For 10 crystals that contain oxygen I calculated the Poisson's ratio, transverse speed of sound and bulk modulus with MACE-MPA-0 in MACE 0.3.16. The results are in the table that follows.

| crystal | Poisson's ratio | transverse speed of sound (km/s) | bulk modulus (GPa) |
|---|---|---|---|
| CaHfAl2O6 (P4/mmm) | 0.24 | 4.37 | 190.0 |
| LuYO3 (C2/m) | 0.35 | 2.55 | 153.2 |
| LaMg2SbO6 (R-3) | 0.27 | 3.82 | 133.3 |
| BaCaSn2O6 (Fm-3m) | 0.25 | 3.76 | 143.0 |
| Ti2MnCdO6 (R3) | 0.35 | 3.33 | 164.6 |
| Li2TaAsO6 (R-3) | 0.22 | 4.19 | 158.0 |
| Sr2FeBiO6 (Fm-3m) | 0.30 | 3.28 | 145.9 |
| Ba2TaAsO6 (P4/mmm) | 0.27 | 3.03 | 116.9 |
| Zr2TiSi3O12 (P2) | 0.34 | 2.64 | 55.2 |
| KZrTiBiO6 (Cm) | 0.30 | 2.52 | 61.6 |

Crystals with a higher transverse speed of sound tend to have a lower Poisson's ratio, though not in every case. One exception is Ti2MnCdO6: its transverse speed of sound is higher than that of KZrTiBiO6 (3.33 km/s against 2.52 km/s), yet its Poisson's ratio is higher (0.35 against 0.30). Taking only the 3 crystals that contain titanium, I get a mean Poisson's ratio of 0.33, compared with 0.27 for all other entries.

These calculations do not show whether all of these crystals can be made. Some of them exist only on paper.